### A table of formation energy, transverse speed of sound, mean nearest-neighbour distance and shear modulus for crystals that contain neodymium

For 10 crystals that contain neodymium I computed the formation energy, transverse speed of sound, mean nearest-neighbour distance and shear modulus with MACE-MPA-0 in MACE. The table gives the results. Some of these crystals exist only on paper, and calculations like these do not tell whether all of them can be made.

<table>
<tr><th>crystal</th><th>structure</th><th>formation energy (eV/atom)</th><th>transverse speed of sound (km/s)</th><th>mean nearest-neighbour distance (Å)</th><th>shear modulus (GPa)</th></tr>
<tr><td>LaNd</td><td>R-3m</td><td>0.003</td><td>1.67</td><td>3.712</td><td>18</td></tr>
<tr><td>CsNdNi4As4</td><td>C2/m</td><td>-0.451</td><td>1.72</td><td>2.529</td><td>20</td></tr>
<tr><td>NdAlAu</td><td>P6_3/mmc</td><td>-0.705</td><td>1.92</td><td>2.869</td><td>33</td></tr>
<tr><td>NdGaGe</td><td>P-6m2</td><td>-0.710</td><td>2.55</td><td>2.722</td><td>46</td></tr>
<tr><td>PaBa2NdO6</td><td>Fm-3m</td><td>-3.401</td><td>2.70</td><td>2.399</td><td>49</td></tr>
<tr><td>NdMn6Si5Ge</td><td>P6mm</td><td>-0.385</td><td>3.43</td><td>2.494</td><td>75</td></tr>
<tr><td>NdMn6Si3Ge3</td><td>P3m1</td><td>-0.348</td><td>3.44</td><td>2.521</td><td>82</td></tr>
<tr><td>NdMn6Si6</td><td>P6/mmm</td><td>-0.412</td><td>3.57</td><td>2.477</td><td>77</td></tr>
<tr><td>LaNd3Zr4O14</td><td>R-3m</td><td>-3.590</td><td>3.73</td><td>2.180</td><td>85</td></tr>
<tr><td>Nd2TiAlO6</td><td>P4/mmm</td><td>-3.280</td><td>3.77</td><td>2.061</td><td>94</td></tr>
</table>

Most crystals with a higher transverse speed of sound also have a higher shear modulus. Compared with NdMn6Si3Ge3, NdMn6Si6 has a higher transverse speed of sound (3.57 km/s against 3.44 km/s) and still a shear modulus that is lower (77 GPa against 82 GPa). Taking the 3 crystals that contain silicon separately, I get a mean transverse speed of sound of 3.48 km/s. The other crystals average 2.58 km/s.